Calculated with RPBE in SIESTA 5.4.2, the effective hole mass and band gap of 12 crystals of three elements are set out below. The structures used had previously been relaxed with PBEsol. The column of mean atomic mass follows directly from each formula rather than from the calculations.

| crystal | hole mass (mₑ) | band gap (eV) | mean atomic mass (u) |
|---|---|---|---|
| SrSnO3 (Pnma) | 2.041 | 2.0 | 50.9 |
| Li2MnF6 (P4_2/mnm) | 6.055 | 2.4 | 20.3 |
| Si4PbC5 (P3m1) | 0.614 | 0.5 | 38.0 |
| ScAlO3 (R3c) | 1.143 | 4.8 | 24.0 |
| HgSe2C2 (Pc) | 1.057 | 2.1 | 76.5 |
| ZnSnO3 (R-3) | 2.683 | 1.7 | 46.4 |
| HfSnS4 (P2_1) | 1.232 | 0.8 | 70.9 |
| Si2Ge3Sn (I-4m2) | 0.093 | 0.4 | 65.5 |
| Sc5InN6 (C2/m) | 0.402 | 0.4 | 35.3 |
| ZrSiC2 (P3m1) | 0.827 | 0.7 | 35.8 |
| KBrO4 (I4_1/a) | 6.438 | 3.1 | 30.5 |
| Sc2AlN3 (C2/c) | 0.411 | 0.6 | 26.5 |

On the whole, a larger band gap goes with a larger effective hole mass. The tendency does not hold for ScAlO3 and ZnSnO3. Here the crystal with the larger band gap, ScAlO3 (4.8 eV against 1.7 eV), has the smaller effective hole mass (1.143 mₑ against 2.683 mₑ).

Another exception is found for HgSe2C2 and HfSnS4. Of the two, HgSe2C2 has the larger band gap, at 2.1 eV against 0.8 eV, but its effective hole mass (1.057 mₑ) is smaller than that of HfSnS4 (1.232 mₑ). Of the crystals listed, KBrO4 has the largest effective hole mass (6.438 mₑ) and Si2Ge3Sn the smallest effective hole mass (0.093 mₑ). For the 3 crystals that contain silicon, the effective hole mass averages 0.511 mₑ. The remaining entries average 2.385 mₑ.